Collected here are the Fermi velocity, lattice parameter b, density and lattice parameter a of 7 crystals of space group Pmma, as obtained from optB88-vdW calculations in VASP 6.6.1.

| crystal | mean Fermi velocity (×10⁵ m/s) | b (Å) | density (g/cm³) | a (Å) |
|---|---|---|---|---|
| CoMo | 3.77 | 2.6399 | 9.976 | 4.2508 |
| RuMo | 3.53 | 2.8170 | 11.036 | 4.4082 |
| NiW | 3.83 | 2.6622 | 15.083 | 4.2961 |
| VPt | 3.06 | 2.7027 | 14.274 | 4.4024 |
| NiMo | 3.18 | 2.6271 | 9.777 | 4.2771 |
| IrW | 5.69 | 2.7885 | 20.489 | 4.4898 |
| IrMo | 5.34 | 2.7801 | 15.887 | 4.4589 |

- Where the lattice parameter b is larger, the lattice parameter a is mostly larger too.
- Against this trend, CoMo has a larger lattice parameter b than NiMo (2.6399 Å and 2.6271 Å), but a lattice parameter a that is smaller, 4.2508 Å as opposed to 4.2771 Å.
- With 4.4898 Å, IrW shows the largest lattice parameter a of the set, whereas CoMo, at 4.2508 Å, shows the smallest lattice parameter a.